For 20 elemental crystals, the volume per atom and density were calculated in VASP with optB88-vdW. The results are tabulated here.

| crystal | volume per atom (Å³) | density (g/cm³) |
|---|---|---|
| C (P6_3/mmc) | 5.7 | 3.49 |
| C (Pm-3m) | 6.4 | 3.13 |
| Ni (fcc) | 10.8 | 9.02 |
| Be (P4/mmm) | 11.3 | 1.32 |
| Si (P6/mmm) | 15.5 | 3.01 |
| Pt (fcc) | 15.8 | 20.54 |
| W (bcc) | 16.1 | 18.90 |
| W (fcc) | 16.5 | 18.54 |
| Ag (fcc) | 17.6 | 10.20 |
| As (Pm-3m) | 20.7 | 6.01 |
| Mg (hcp) | 22.7 | 1.78 |
| Mg (I4/mmm) | 22.8 | 1.77 |
| Cd (bcc) | 23.4 | 7.99 |
| Ge (P6_3/mmc) | 23.7 | 5.08 |
| Ge (diamond) | 23.8 | 5.08 |
| In (bcc) | 27.9 | 6.84 |
| Sn (bcc) | 27.9 | 7.05 |
| Pb (fcc) | 31.5 | 10.91 |
| Te (R-3m) | 33.2 | 6.39 |
| Sn (diamond) | 36.5 | 5.40 |

Range of the volume per atom: from 5.7 Å³ for C (P6_3/mmc) to 36.5 Å³ for Sn (diamond). No trend links the density to the volume per atom among the listed crystals. Density equals the mean atomic mass divided by the volume per atom. With mass in u and volume in Å³, multiply by 1.6605 to get g/cm³.